### Calculated maximum zone-centre phonon frequency without LO shift, isotopically pure lattice thermal conductivity at 300 K and longitudinal speed of sound of crystals that contain zinc

Here are the calculated maximum zone-centre phonon frequency without LO shift, isotopically pure lattice thermal conductivity at 300 K and longitudinal speed of sound of 7 crystals that contain zinc. Method: PET-MAD-S 1.6, run in UPET 0.3.1.

```
crystal,structure,"max. phonon at Γ, no LO shift (cm⁻¹)","lattice thermal conductivity at 300 K, single isotopes (W/(m K))",longitudinal speed of sound (km/s)
ZnHgS2,P3m1,323,1.58,3.846
ZnCdSeS,Pmm2,274,9.43,4.243
MgZnSe2,Pmc2_1,297,14.57,4.436
Mg2Zn3SeS4,I-4m2,396,15.32,5.353
ZnTe,zinc blende,180,30.20,3.768
ZnBeS2,P3m1,580,31.33,6.524
ZnS,wurtzite,334,45.23,5.384
```

Crystals with a higher maximum zone-centre phonon frequency without LO shift mostly have a higher longitudinal speed of sound as well. Compare ZnHgS2 and ZnCdSeS. ZnHgS2 has a higher maximum zone-centre phonon frequency without LO shift (323 cm⁻¹, against 274 cm⁻¹ for ZnCdSeS), but a lower longitudinal speed of sound (3.846 km/s, against 4.243 km/s). Of all crystals here, ZnBeS2 has the highest maximum zone-centre phonon frequency without LO shift (580 cm⁻¹) and ZnTe the lowest maximum zone-centre phonon frequency without LO shift (180 cm⁻¹).